### Crystals of space group C2/c that contain carbon: lattice parameter a, formation energy and band gap

For 9 crystals of space group C2/c that contain carbon I ran PBE calculations in GPAW. The table gives the resulting lattice parameter a, formation energy and band gap. The mean atomic mass follows from the formula alone.

<table>
<tr><th>crystal</th><th>a (Å)</th><th>formation energy (eV/atom)</th><th>band gap (eV)</th><th>mean atomic mass (u)</th></tr>
<tr><td>NaLiC2</td><td>6.44</td><td>0.074</td><td>3.48</td><td>13</td></tr>
<tr><td>BaC2</td><td>7.65</td><td>−0.015</td><td>2.15</td><td>54</td></tr>
<tr><td>Si5C3</td><td>6.73</td><td>0.151</td><td>0.42</td><td>22</td></tr>
<tr><td>ZrTa2C3</td><td>5.57</td><td>−0.780</td><td>0.00</td><td>82</td></tr>
<tr><td>Ta2NbC3</td><td>5.48</td><td>−0.654</td><td>0.00</td><td>82</td></tr>
<tr><td>HfTaVC3</td><td>5.47</td><td>−0.643</td><td>0.00</td><td>74</td></tr>
<tr><td>HfTaWC3</td><td>5.51</td><td>−0.511</td><td>0.00</td><td>97</td></tr>
<tr><td>HfTaMoC3</td><td>5.51</td><td>−0.527</td><td>0.00</td><td>82</td></tr>
<tr><td>ZrTaAlC3</td><td>5.45</td><td>−0.361</td><td>0.00</td><td>56</td></tr>
</table>

The lattice parameter a ranges from 5.45 Å for ZrTaAlC3 to 7.65 Å for BaC2. Where the band gap is larger, the lattice parameter a is mostly larger as well. One exception: NaLiC2 has a larger band gap than BaC2, 3.48 eV against 2.15 eV, but its lattice parameter a is smaller, 6.44 Å against 7.65 Å. 6 crystals contain tantalum. Their lattice parameter a averages 5.50 Å, against 6.94 Å for the remaining ones. Whether each of these crystals can be made is open. Calculations of this kind do not answer it, and some crystals are purely theoretical.